### A table of density of states near the Fermi level, distance to the site's neighbours, substitution energy and change in volume per atom for vanadium-doped crystals

Below are 10 vanadium-doped crystals with their density of states near the Fermi level, distance to the site's neighbours, substitution energy and change in volume per atom, each calculated with r2SCAN using the unnamed plane-wave code.

```
crystal,crystal structure,defect,DOS within 0.4 eV of the Fermi level (states/eV per atom),mean distance to neighbours (Å),substitution energy (eV),change in volume (%)
Hf2TiC3,Cmmm,"V-doped, cell of 24 atoms",0.18,2.231,1.357,-0.9
Ta2NbGe6,C222,"V-doped, cell of 36 atoms",0.33,2.749,0.328,-0.7
TiSi2,Fddd,"V-doped, cell of 36 atoms",0.33,2.633,0.279,-0.9
ZrHf3Ti2N6,C2/m,"V-doped, cell of 24 atoms",0.34,2.218,1.171,0.1
TiTaNbC3,P3m1,"V-doped, cell of 24 atoms",0.34,2.171,0.645,-1.6
WMo,C2/m,"V-doped, cell of 24 atoms",0.50,2.718,-0.504,-0.7
TiCr2,cubic Laves,"V-doped, cell of 24 atoms",0.57,2.841,0.315,-0.9
Nb3Au2,I4/mmm,"V-doped, cell of 25 atoms",0.64,3.001,0.320,-1.0
CrIr3,Cu3Au type,"V-doped, cell of 32 atoms",0.71,2.689,-0.984,0.0
Pd,fcc,"V-doped, cell of 27 atoms",1.46,2.707,-1.794,-0.6
```

On the whole, a higher substitution energy goes with a lower density of states near the Fermi level, but not in every case. Compare V-doped ZrHf3Ti2N6 and V-doped Ta2NbGe6. The substitution energy is higher for V-doped ZrHf3Ti2N6 (1.171 eV against 0.328 eV), but the density of states near the Fermi level of V-doped ZrHf3Ti2N6 is higher (0.34 states/eV per atom against 0.33 states/eV per atom), contrary to the trend.